This table holds calculated lattice parameter a and minimum direct gap for 9 crystals of space group P3m1 that contain nitrogen. The calculations used SCAN as implemented in VASP.

<table>
<tr><th>crystal</th><th>a (Å)</th><th>minimum direct gap (eV)</th></tr>
<tr><td>GaBPN</td><td>3.1838</td><td>0.8</td></tr>
<tr><td>MgGeN2</td><td>3.2080</td><td>0.5</td></tr>
<tr><td>ScGaN2</td><td>3.3673</td><td>2.6</td></tr>
<tr><td>GaSbN2</td><td>3.2342</td><td>0.7</td></tr>
<tr><td>GaIn3N4</td><td>3.4519</td><td>0.2</td></tr>
<tr><td>Al2GaN3</td><td>3.1162</td><td>3.5</td></tr>
<tr><td>Al2BN3</td><td>2.9458</td><td>5.0</td></tr>
<tr><td>Al6As3P2N</td><td>3.8226</td><td>0.5</td></tr>
<tr><td>ScAl2N3</td><td>3.1903</td><td>3.5</td></tr>
</table>

Range of the minimum direct gap: from 0.2 eV for GaIn3N4 to 5.0 eV for Al2BN3. Where the minimum direct gap is larger, the lattice parameter a is usually smaller. ScGaN2 has a larger minimum direct gap than MgGeN2 (2.6 eV against 0.5 eV). Its lattice parameter a is nevertheless larger: 3.3673 Å against 3.2080 Å. The mean minimum direct gap is 3.1 eV among the 4 crystals that contain aluminium and 1.0 eV among the others.